Young's modulus, elastic constant C13 and longitudinal speed of sound in crystals of space group I-4m2

The table holds calculated Young's modulus, elastic constant C13 and longitudinal speed of sound. It covers 14 crystals of space group I-4m2. The calculations used MACE-MPA-0+D3(BJ) in MACE 0.3.16.

| crystal | Young's modulus (GPa) | C13 (GPa) | longitudinal speed of sound (km/s) |
|---|---|---|---|
| ZnHg4Te5 | 36.99 | 36.6 | 2.84 |
| In3AsP2 | 68.83 | 57.6 | 4.54 |
| In5AsP4 | 70.93 | 58.9 | 4.66 |
| AlGa4As5 | 94.35 | 61.3 | 5.03 |
| Ga3AsP2 | 106.15 | 64.2 | 5.51 |
| ScTaO4 | 150.70 | 120.9 | 6.38 |
| ZrHfGe2O8 | 209.55 | 142.3 | 6.99 |
| LaTaSi2O8 | 194.79 | 127.0 | 7.01 |
| ZrGeO4 | 145.55 | 135.1 | 7.01 |
| LaTaSiGeO8 | 212.08 | 138.0 | 7.04 |
| LaNbSi2O8 | 159.84 | 127.9 | 7.29 |
| LuNbSi2O8 | 245.46 | 135.9 | 7.69 |
| ScNbGe2O8 | 193.27 | 140.5 | 7.75 |
| ScTaSi2O8 | 256.84 | 137.3 | 8.04 |

The Young's modulus and the longitudinal speed of sound tend to rise together. A higher Young's modulus usually comes with a higher longitudinal speed of sound. Not every pair fits. For ZrHfGe2O8 the Young's modulus is 209.55 GPa and the longitudinal speed of sound is 6.99 km/s. For LaNbSi2O8 they are 159.84 GPa and 7.29 km/s. The longitudinal speed of sound of ZrHfGe2O8 is lower, although its Young's modulus is higher. Likewise, the Young's modulus of LaTaSiGeO8, 212.08 GPa, is higher than that of ScNbGe2O8, 193.27 GPa. The longitudinal speed of sound of LaTaSiGeO8 is lower, however: 7.04 km/s compared with 7.75 km/s. Crystals that contain oxygen: 9 entries, mean longitudinal speed of sound 7.24 km/s. All others: mean longitudinal speed of sound 4.52 km/s. The longitudinal speed of sound is highest for ScTaSi2O8, 8.04 km/s, and lowest for ZnHg4Te5, 2.84 km/s.